### Computed outward shift of the neighbours and gap between filled and empty levels of selected point defects in crystals that contain selenium

The outward shift of the neighbours and gap between filled and empty levels of 13 point defects in crystals that contain selenium were computed with the unnamed plane-wave code, using r2SCAN+D3(BJ)-ATM, and are shown in the following table.

| crystal | crystal structure | defect | mean outward shift of neighbours (Å) | gap between filled and empty levels (eV) |
|---|---|---|---|---|
| In4SeS5 | C2 | Se-on-S antisite (site 3 of 3), cell of 40 atoms | 0.068 | 0.79 |
| Hf2SeS3 | P3m1 | Se vacancy, cell of 23 atoms | −0.002 | 0.08 |
| Mg4ZnHgSe2S4 | Cm | Mg vacancy (site 3 of 4), cell of 23 atoms | 0.241 | 1.40 |
| Mo2SeS3 | Pm | Se vacancy, cell of 35 atoms | −0.017 | 0.54 |
| WSeS | – | Se vacancy, sheet, cell of 35 atoms | −0.044 | 1.35 |
| GaCuSiSe4 | I-4 | Cu vacancy, cell of 34 atoms | −0.132 | 0.00 |
| PtSnSe2S2 | P3m1 | Sn-on-Se antisite (next to 3 Pt), cell of 24 atoms | −0.027 | 0.00 |
| Mo4TeSe4S3 | Cm | Se-on-S antisite (site 3 of 3), cell of 24 atoms | 0.020 | 0.86 |
| Al4CdP4Se | R3m | Al-on-P antisite (site 1 of 4), cell of 40 atoms | 0.165 | 0.00 |
| SrAgBiSe3 | P2_1/m | Bi vacancy, cell of 23 atoms | −0.001 | 0.00 |
| Be4CdSe2S3 | R3m | Se-on-S antisite (site 1 of 3), cell of 40 atoms | 0.075 | 2.60 |
| CdHg2Te2Se | P3m1 | Te-on-Se antisite, cell of 24 atoms | 0.120 | 0.00 |
| Hf5Se9S | P3m1 | Se-on-S antisite, cell of 60 atoms | 0.036 | 0.79 |

For this set of crystals, the outward shift of the neighbours and the gap between filled and empty levels appear to vary independently of each other. The largest outward shift of the neighbours in the table belongs to the Mg vacancy in Mg4ZnHgSe2S4, at 0.241 Å. The smallest belongs to the Cu vacancy in GaCuSiSe4, at −0.132 Å. The mean outward shift of the neighbours is 0.120 Å for the 3 crystals that contain cadmium and 0.014 Å for all others.